## Effective electron mass, band gap and effective hole mass of crystals of four elements: calculated values

Please find below the effective electron mass, band gap and effective hole mass of 13 crystals of four elements, which I calculated with optB86b-vdW in VASP 6.6.1. For the structures themselves, I relied on an earlier relaxation with r2SCAN. The mean atomic mass is simply derived from the formula and is not a calculated result.

| crystal | structure | electron mass (mₑ) | band gap (eV) | mean atomic mass (u) | hole mass (mₑ) |
|---|---|---|---|---|---|
| YScAl2O6 | Imm2 | 1.423 | 3.816 | 28.4 | 1.16 |
| MgAl2SnO6 | R32 | 0.328 | 1.727 | 29.3 | 0.69 |
| Si2GeSnO8 | Pmmm | 0.310 | 2.525 | 31.3 | 1.43 |
| Si2GeSnO8 | Cmm2 | 0.323 | 2.599 | 31.3 | 1.40 |
| Sc3Al2InN6 | Cm | 0.546 | 1.263 | 32.3 | 0.60 |
| Al2BAsP2 | I-4m2 | 0.335 | 0.762 | 33.6 | 0.30 |
| MgTaNbO6 | P-42_1m | 1.677 | 2.403 | 43.8 | 2.08 |
| Al3In2As3P2 | R3m | 0.089 | 0.902 | 59.7 | 0.22 |
| ZnAlGaSe4 | I-4 | 0.163 | 1.927 | 68.3 | 0.36 |
| NbPb2BiO6 | Amm2 | 0.583 | 1.745 | 81.2 | 0.68 |
| Ti2Pt2SiGe | R3m | 0.549 | 0.902 | 97.8 | 0.71 |
| GeSn2Te2Se | P3m1 | 0.405 | 0.374 | 107.4 | 0.26 |
| CsRbPb2Br6 | Pmn2_1 | 0.651 | 2.796 | 111.2 | 1.53 |

Crystals with a larger band gap tend, on the whole, to have a larger effective hole mass as well. This does not hold for YScAl2O6 and MgTaNbO6. The band gap of YScAl2O6 is larger, at 3.816 eV against 2.403 eV, but its effective hole mass is smaller, at 1.16 mₑ against 2.08 mₑ.